### Table of band gaps for crystals that contain sulfur

Calculations with LAK in VASP 6.6.1 gave the band gaps of 9 crystals that contain sulfur, which are listed in the table. Relaxed structures were taken from prior PBE calculations. The mean atomic mass in the table was not a result of the calculations but followed from the formula.

\begin{tabular}{lrr}
\hline
crystal & mean atomic mass (u) & band gap (eV) \\
\hline
SiGeS4 (I-4) & 38.16 & 3.0 \\
Ag2SO4 (Fddd) & 44.54 & 1.7 \\
Mg3Te2S (I-4m2) & 60.03 & 2.9 \\
NaYbS2 (R-3m) & 65.04 & 3.1 \\
CdSbS2Cl (Pnma) & 66.75 & 2.2 \\
BaS2 (Cmmm) & 67.15 & 1.9 \\
Zn3Te2S (I-4m2) & 80.57 & 1.7 \\
TaPb2SbS6 (C2/m) & 90.95 & 0.7 \\
ScAuTeS (R3m) & 100.40 & 0.0 \\
\hline
\end{tabular}

Of all entries, NaYbS2 had the largest band gap, at 3.1 eV, and ScAuTeS the smallest, at 0.0 eV. In most pairs of crystals, the one with the higher mean atomic mass had the smaller band gap. An example that did not follow was CdSbS2Cl against Ag2SO4. The mean atomic mass was 66.75 u for CdSbS2Cl and 44.54 u for Ag2SO4, yet the band gap of CdSbS2Cl (2.2 eV) was larger than that of Ag2SO4 (1.7 eV).